**Films with (111) faces and their maximum atomic spin moment and density of states near the Fermi level**

GPAW was used with PBE for all entries. The table holds maximum atomic spin moment and density of states near the Fermi level. It covers 9 films with (111) faces. The geometries were not relaxed in this step. They had been relaxed with PBEsol before.

| crystal | crystal structure | film | max. spin moment of an atom (μB) | DOS within 0.2 eV of the Fermi level (states/eV per atom) |
|---|---|---|---|---|
| Fe2Co3Si4(111) | – | 9 Å, Fe at the surface | 2.653 | 0.37 |
| CoAg(111) | – | 8 Å, Ag at the surface | 1.676 | 0.43 |
| Co(111) | fcc | 8.0 Å | 1.694 | 0.79 |
| FePd3(111) | Cu3Au type | 8.8 Å | 3.210 | 0.79 |
| CoCu3(111) | Cu3Au type | 8.2 Å | 1.551 | 1.04 |
| TiCo3(111) | Cu3Au type | 4.1 Å | 1.189 | 1.15 |
| Fe(111) | bcc | 10.5 Å | 2.677 | 1.16 |
| Fe3Pt(111) | – | 8 Å, Pt at the surface | 2.766 | 1.20 |
| Ni(111) | fcc | 4.0 Å | 0.758 | 1.82 |

There is no clear trend between the density of states near the Fermi level and the maximum atomic spin moment. High and low values are mixed. Among these crystals, FePd3(111) has the largest maximum atomic spin moment. Ni(111) has the smallest one.